**Table of density of states near the Fermi level and defect formation energy for aluminium vacancies**

For 8 aluminium vacancies, the density of states near the Fermi level and defect formation energy were calculated at the PBEsol level using VASP. The results are collected in the following table.

| crystal | crystal structure | defect | DOS within 0.4 eV of the Fermi level (states/eV per atom) | defect formation energy (eV) |
|---|---|---|---|---|
| MgAl2 | cubic Laves | Al vacancy, cell of 47 atoms | 0.435 | 0.7 |
| Al | fcc | Al vacancy, cell of 35 atoms | 0.414 | 0.7 |
| AlCu | P2_1/m | Al vacancy (10-fold site), cell of 31 atoms | 0.254 | 0.8 |
| EuAl9CoPd | P-6m2 | Al vacancy (2-fold site), cell of 23 atoms | 0.528 | 1.3 |
| TaNbAl12Mo2 | Pmmm | Al vacancy (site 3 of 6), cell of 31 atoms | 0.303 | 1.3 |
| Y2AlSi2 | Immm | Al vacancy, +1.5% biaxial strain in the (001) plane, cell of 34 atoms | 0.513 | 2.1 |
| Al3Pt2 | P-3m1 | Al vacancy (11-fold site), −0.8% biaxial strain in the (0001) plane, cell of 29 atoms | 0.257 | 2.8 |
| AlTc2 | I4/mmm | Al vacancy, cell of 26 atoms | 0.526 | 3.4 |

Within this set, the defect formation energy does not follow the density of states near the Fermi level in any clear way. Compare the Al vacancy in EuAl9CoPd and the Al vacancy in AlTc2. Their densities of states near the Fermi level are close (0.528 states/eV per atom and 0.526 states/eV per atom), while their defect formation energies are not (1.3 eV and 3.4 eV).